# Calculated density of states near the Fermi level and work function of films with (101) faces

The density of states near the Fermi level and work function given here for 10 films with (101) faces come from LDA calculations in CP2K. Structures had been relaxed with r2SCAN before these calculations.

```
crystal       crystal structure    film  DOS within 0.2 eV of the Fermi level (states/eV per atom)  work function (eV)
NiSi(101)                P4/mmm  10.1 Å                                                        0.4               4.876
Al2Cu(101)               I4/mcm   3.8 Å                                                        0.5               4.640
TiSb2(101)               I4/mcm  10.8 Å                                                        0.7               4.556
CrAl(101)                P4/nmm  10.6 Å                                                        0.7               3.856
TlNi2S2(101)             I4/mmm   7.1 Å                                                        0.9               4.835
YTi2S4I(101)             P4/mmm   4.1 Å                                                        0.9               4.805
TiAl(101)                P4/mmm  11.5 Å                                                        1.2               4.441
Zr2Fe(101)               I4/mcm  10.4 Å                                                        1.3               4.012
Zr2Ni(101)               I4/mcm   8.0 Å                                                        1.3               3.782
Sc2Sb(101)               P4/nmm  11.0 Å                                                        1.5               2.764
```

The density of states near the Fermi level mostly falls as the work function rises, being lower in crystals whose work function is larger. TlNi2S2(101) and Al2Cu(101) run against the tendency. TlNi2S2(101) has the larger work function, 4.835 eV against 4.640 eV, yet the higher density of states near the Fermi level, 0.9 states/eV per atom against 0.5 states/eV per atom.

YTi2S4I(101) is also an exception: its work function is larger than that of TiSb2(101) (4.805 eV against 4.556 eV), yet its density of states near the Fermi level, 0.9 states/eV per atom, is higher than the 0.7 states/eV per atom of TiSb2(101). The work function is largest for NiSi(101) and smallest for Sc2Sb(101), at 4.876 eV and 2.764 eV. NiSi(101) and TlNi2S2(101) are close in work function, at 4.876 eV and 4.835 eV, yet far apart in density of states near the Fermi level, at 0.4 states/eV per atom and 0.9 states/eV per atom.